# Surface energy, mean nearest-neighbour distance and work function of selected films with (10-10) faces

Using LDA within SIESTA 5.4.2, we calculated the surface energy, mean nearest-neighbour distance and work function of 8 films with (10-10) faces. The results are collected in the table.

```
crystal	crystal structure	film	surface energy (J/m²)	mean nearest-neighbour distance (Å)	work function (eV)
TaN(10-10)	P-62m	12.0 Å	3.36	2.06	4.2
HfN(10-10)	NiAs type	8.1 Å	2.77	2.18	3.3
In3Ni2(10-10)	P-3m1	7.5 Å	1.71	2.51	4.4
WN(10-10)	wurtzite	10.1 Å	1.71	1.98	5.0
NiSb(10-10)	NiAs type	3.4 Å	1.26	2.52	4.9
CuSn(10-10)	NiAs type	10.7 Å	1.24	2.55	4.5
Al(10-10)	P6_3/mmc	7.4 Å	1.07	2.80	4.0
Pb(10-10)	hcp	12.0 Å	0.47	3.34	3.8
```

The data indicate an inverse tendency: where the mean nearest-neighbour distance is larger, the surface energy is mostly lower. A counterexample is given by HfN(10-10) and WN(10-10). With a mean nearest-neighbour distance of 2.18 Å, HfN(10-10) exceeds WN(10-10) (1.98 Å) in this respect, but its surface energy, 2.77 J/m², is higher than the 1.71 J/m² found for WN(10-10). Of all entries, Pb(10-10) shows the largest mean nearest-neighbour distance, 3.34 Å, whereas the mean nearest-neighbour distance of WN(10-10), 1.98 Å, is the smallest.